# Computed entropy at 298 K, elastic constant C44 and longitudinal speed of sound for crystals of the CsCl type

We calculated the entropy at 298 K, elastic constant C44 and longitudinal speed of sound of 12 crystals of the CsCl type with PET-OMAD-S, using UPET. The results are given in the table.

| crystal | entropy at 298 K (J/(K·mol of atoms)) | C44 (GPa) | longitudinal speed of sound (km/s) |
|---|---|---|---|
| BeNi | 18 | 136 | 6.7 |
| TiFe | 25 | 74 | 6.6 |
| BeRh | 22 | 95 | 6.2 |
| VCr | 25 | 16 | 6.0 |
| AlOs | 28 | 147 | 5.4 |
| TiRe | 30 | 68 | 4.9 |
| InNi | 40 | 62 | 4.3 |
| InPd | 44 | 57 | 4.0 |
| YAu | 50 | 38 | 3.6 |
| LuPd | 49 | 36 | 3.5 |
| YHg | 50 | 35 | 3.2 |
| RbI | 60 | 5 | 2.3 |

Where the elastic constant C44 is higher, the longitudinal speed of sound is usually higher too. For InPd and VCr the order is not as expected. InPd has a higher elastic constant C44 (57 GPa against 16 GPa) and a lower longitudinal speed of sound (4.0 km/s against 6.0 km/s). A second deviation occurs for AlOs and TiFe. Although the elastic constant C44 of AlOs is higher (147 GPa against 74 GPa), its longitudinal speed of sound is lower (5.4 km/s against 6.6 km/s). AlOs has the highest elastic constant C44, at 147 GPa, and RbI the lowest, at 5 GPa.